# Computed elastic constant C12, volume per atom and maximum zone-centre phonon frequency without LO shift of crystals that contain zinc

The following table collects the calculated elastic constant C12, volume per atom and maximum zone-centre phonon frequency without LO shift of 11 crystals that contain zinc. The calculations were carried out in SevenNet 0.13.0 at the SevenNet-l3i5 level.

\begin{tabular}{lrrrr}
\hline
crystal & structure & C12 (GPa) & volume per atom (Å³) & max. phonon at Γ, no LO shift (cm⁻¹) \\
\hline
MgZnF4 & P-42\_1m & 81.07 & 11.757 & 489 \\
ZnHg4Te4Se & I-4 & 27.78 & 34.099 & 162 \\
ZnGa2Ir2 & I4/mmm & 141.23 & 16.457 & 266 \\
ZnHgSe2 & P3m1 & 38.20 & 27.147 & 186 \\
ZnAlFe2Co4 & P4/nmm & 74.43 & 11.764 & 320 \\
LaMnZn2 & P4/mmm & 41.80 & 19.180 & 169 \\
ZnNiSn2 & P-3m1 & 49.79 & 19.974 & 211 \\
ZnCu2O3 & P-3m1 & 167.06 & 9.728 & 442 \\
Zn3Ru2 & P4\_132 & 113.41 & 14.288 & 189 \\
Zn2Cd2Te3Se & R3m & 29.91 & 31.257 & 178 \\
MgZnCdS3 & P3m1 & 43.33 & 23.084 & 350 \\
\hline
\end{tabular}

The volume per atom and the elastic constant C12 tend to move in opposite directions across the table. A counterexample is provided by ZnGa2Ir2 and MgZnF4. The volume per atom is 16.457 Å³ for ZnGa2Ir2 and 11.757 Å³ for MgZnF4, so that of ZnGa2Ir2 is larger. The elastic constant C12 is 141.23 GPa for ZnGa2Ir2 and 81.07 GPa for MgZnF4, so that of ZnGa2Ir2 is higher.